Films with (110) faces that contain phosphorus, band gap, electron affinity and ionisation energy

The table below lists 13 films with (110) faces that contain phosphorus with their band gap, electron affinity and ionisation energy. All values were calculated with HSE06@PBE in GPAW 26.7.0. All calculations start from structures relaxed beforehand with PBEsol.

| crystal | crystal structure | film | band gap (eV) | electron affinity (eV) | ionisation energy (eV) |
|---|---|---|---|---|---|
| GaPO4(110) | C222_1 | 9.9 Å | 5.811 | 3.646 | 9.5 |
| Mg2P2O7(110) | C2/m | 15.0 Å | 6.831 | 1.898 | 8.7 |
| AlP(110) | – | 12 Å, P at the surface | 1.944 | 4.267 | 6.2 |
| Ga3AsP2(110) | Cmc2_1 | 3.8 Å | 2.882 | 3.268 | 6.1 |
| BP(110) | zinc blende | 11.2 Å | 1.000 | 4.971 | 6.0 |
| MgSiP2(110) | I-42d | 16.2 Å | 1.907 | 4.042 | 5.9 |
| GaP(110) | zinc blende | 5.8 Å | 0.992 | 4.818 | 5.8 |
| CdGeP2(110) | I-42d | 8.1 Å | 1.512 | 4.227 | 5.7 |
| Na2PS3(110) | C2/m | 5.6 Å | 4.079 | 1.641 | 5.7 |
| ZnSnP2(110) | I-42d | 7.9 Å | 1.320 | 4.278 | 5.6 |
| In5P3N2(110) | – | 10 Å, N at the surface | 0.180 | 5.046 | 5.2 |
| ZnSnSbP(110) | – | 9 Å, P at the surface | 0.749 | 4.400 | 5.1 |
| In5Sb3P2(110) | – | 12 Å, P at the surface | 0.722 | 4.293 | 5.0 |

Of all crystals here, In5P3N2(110) comes out with the smallest band gap, 0.180 eV. At the other end is Mg2P2O7(110), with 6.831 eV. Crystals with a larger band gap mostly have a smaller electron affinity. This does not hold for BP(110) and In5Sb3P2(110). The band gap of BP(110) is larger (1.000 eV against 0.722 eV), but its electron affinity of 4.971 eV is larger than the 4.293 eV of In5Sb3P2(110).